Density of states near the Fermi level and net spin moment per atom for a set of films with (110) faces

Listed below are the density of states near the Fermi level and net spin moment per atom of 10 films with (110) faces, as calculated in FLEUR with LDA. The crystal structures used in these calculations had previously been relaxed with PBE.

```
crystal       crystal structure                     film  DOS within 0.2 eV of the Fermi level (states/eV per atom)  net moment per atom (μB)
Ti2AlHg(110)                  –   8 Å, Hg at the surface                                                      1.211                      0.00
TiGaCo2(110)                  –   8 Å, Ga at the surface                                                      0.989                      0.00
Ti2W3(110)                    –  11 Å, Ti at the surface                                                      1.359                      0.00
Ni(110)                     fcc                    9.9 Å                                                      1.912                      0.65
CrAu4(110)                 I4/m                   13.8 Å                                                      0.541                      0.77
MnAl2Ni(110)             P4/mmm                    4.0 Å                                                      0.834                      0.77
FeNi(110)                P4/mmm                   10.7 Å                                                      0.963                      1.66
Fe2CoPd(110)             P4/mmm                    5.8 Å                                                      0.774                      1.97
Fe2CoNi(110)             P4/mmm                    8.2 Å                                                      0.939                      1.97
MnO(110)              rock salt                    9.4 Å                                                      0.678                      2.26
```

The density of states near the Fermi level and the net spin moment per atom tend to move in opposite directions: crystals with a higher density of states near the Fermi level mostly show a smaller net spin moment per atom. Compared with CrAu4(110), Fe2CoNi(110) has the higher density of states near the Fermi level (0.939 states/eV per atom against 0.541 states/eV per atom) and nevertheless the larger net spin moment per atom (1.97 μB against 0.77 μB), contrary to the tendency. The density of states near the Fermi level ranges from 0.541 states/eV per atom for CrAu4(110) to 1.912 states/eV per atom for Ni(110).